Below, the formation energy and effective hole mass are listed for 13 crystals of space group P1. These values were obtained from calculations with PBE in VASP.

| crystal | formation energy (eV/atom) | hole mass (mₑ) |
|---|---|---|
| Al3Ga2InSb6 | -0.14 | 0.08 |
| Al7Sb3As3P | -0.34 | 0.23 |
| Al2Ga3InP6 | -0.45 | 0.24 |
| AlGa3InN5 | -0.51 | 0.39 |
| Ga4SeS5 | -0.64 | 0.57 |
| Si3GeC2S2O2 | -0.67 | 2.51 |
| Y2Al2GaInN6 | -0.99 | 1.60 |
| Ba2SeS3 | -1.43 | 1.32 |
| ScAlBr5Cl | -1.44 | 0.79 |
| Li3VTe4O12 | -1.52 | 2.18 |
| Li3NbTe4O12 | -1.58 | 2.38 |
| Li3TaTe4O12 | -1.60 | 2.62 |
| Al3Ga2CuO8 | -2.21 | 5.99 |

A tendency can be seen for the formation energy to be lower where the effective hole mass is larger. This does not hold for Si3GeC2S2O2 and ScAlBr5Cl. The effective hole mass of Si3GeC2S2O2 is larger (2.51 mₑ against 0.79 mₑ), but its formation energy is higher, at -0.67 eV/atom against -1.44 eV/atom. When one element is exchanged for heavier members of the same group, as in Li3VTe4O12 2.18 mₑ, Li3NbTe4O12 2.38 mₑ, Li3TaTe4O12 2.62 mₑ, the effective hole mass rises at each step. A mean effective hole mass of 3.14 mₑ is found for the 5 crystals that contain oxygen, compared with 0.65 mₑ for the rest.